# The mean nearest-neighbour distance, density and formation energy of crystals that contain antimony

Below you will find 15 crystals that contain antimony. Their mean nearest-neighbour distance, density and formation energy were calculated with PBE, and VASP was the program used. Unlike the other columns, the mean atomic mass comes from the formula alone, not from the calculations.

```json
[
  {"crystal": "In3Au3Sb2", "structure": "Pmm2", "mean nearest-neighbour distance (Å)": 2.7987, "density (g/cm³)": 9.30, "formation energy (eV/atom)": -0.055, "mean atomic mass (u)": 147.4},
  {"crystal": "ZrSb2", "structure": "Fddd", "mean nearest-neighbour distance (Å)": 3.1033, "density (g/cm³)": 7.88, "formation energy (eV/atom)": -0.418, "mean atomic mass (u)": 111.6},
  {"crystal": "Hf3Sb2S3", "structure": "P-62m", "mean nearest-neighbour distance (Å)": 2.6301, "density (g/cm³)": 7.86, "formation energy (eV/atom)": -0.929, "mean atomic mass (u)": 109.4},
  {"crystal": "NiSb2", "structure": "Pnnm", "mean nearest-neighbour distance (Å)": 2.5565, "density (g/cm³)": 7.75, "formation energy (eV/atom)": -0.201, "mean atomic mass (u)": 100.7},
  {"crystal": "AuSbS2", "structure": "C2/m", "mean nearest-neighbour distance (Å)": 2.6296, "density (g/cm³)": 7.22, "formation energy (eV/atom)": 0.002, "mean atomic mass (u)": 95.7},
  {"crystal": "Sr2InSbN4", "structure": "C2/m", "mean nearest-neighbour distance (Å)": 2.3414, "density (g/cm³)": 6.51, "formation energy (eV/atom)": -0.156, "mean atomic mass (u)": 58.5},
  {"crystal": "In6SbAsP2N2", "structure": "P3m1", "mean nearest-neighbour distance (Å)": 2.4174, "density (g/cm³)": 5.47, "formation energy (eV/atom)": 0.099, "mean atomic mass (u)": 81.3},
  {"crystal": "In4BSb4As", "structure": "R3m", "mean nearest-neighbour distance (Å)": 2.6455, "density (g/cm³)": 5.45, "formation energy (eV/atom)": 0.124, "mean atomic mass (u)": 103.2},
  {"crystal": "In3Sb2As", "structure": "Cm", "mean nearest-neighbour distance (Å)": 2.7594, "density (g/cm³)": 5.37, "formation energy (eV/atom)": -0.148, "mean atomic mass (u)": 110.5},
  {"crystal": "AlB4Sb2As3", "structure": "Imm2", "mean nearest-neighbour distance (Å)": 2.1818, "density (g/cm³)": 5.10, "formation energy (eV/atom)": 0.202, "mean atomic mass (u)": 53.9},
  {"crystal": "LaAl2GaSb4", "structure": "Cm", "mean nearest-neighbour distance (Å)": 2.7407, "density (g/cm³)": 4.99, "formation energy (eV/atom)": -0.261, "mean atomic mass (u)": 93.7},
  {"crystal": "Al3Ga3BiSb3As2", "structure": "Cm", "mean nearest-neighbour distance (Å)": 2.5812, "density (g/cm³)": 4.98, "formation energy (eV/atom)": -0.195, "mean atomic mass (u)": 84.5},
  {"crystal": "Al2GaSbN4", "structure": "P3m1", "mean nearest-neighbour distance (Å)": 1.9548, "density (g/cm³)": 4.91, "formation energy (eV/atom)": -0.515, "mean atomic mass (u)": 37.7},
  {"crystal": "AlInB6Sb4P4", "structure": "Cm", "mean nearest-neighbour distance (Å)": 2.0641, "density (g/cm³)": 4.82, "formation energy (eV/atom)": 0.171, "mean atomic mass (u)": 51.1},
  {"crystal": "CaMg2Sb2", "structure": "P-3m1", "mean nearest-neighbour distance (Å)": 2.9507, "density (g/cm³)": 3.82, "formation energy (eV/atom)": -0.717, "mean atomic mass (u)": 66.4}
]
```

A quick scan shows that the mean nearest-neighbour distance ranges from 1.9548 Å for Al2GaSbN4 up to 3.1033 Å for ZrSb2. One trend stands out: when the mean atomic mass is higher, the mean nearest-neighbour distance is in most cases larger too. Not every pair follows it. Compare Hf3Sb2S3 and CaMg2Sb2: the mean atomic mass of Hf3Sb2S3 is 109.4 u, that of CaMg2Sb2 is 66.4 u, but for the mean nearest-neighbour distance we find 2.6301 Å for Hf3Sb2S3 and 2.9507 Å for CaMg2Sb2, so the mean nearest-neighbour distance of Hf3Sb2S3 is smaller.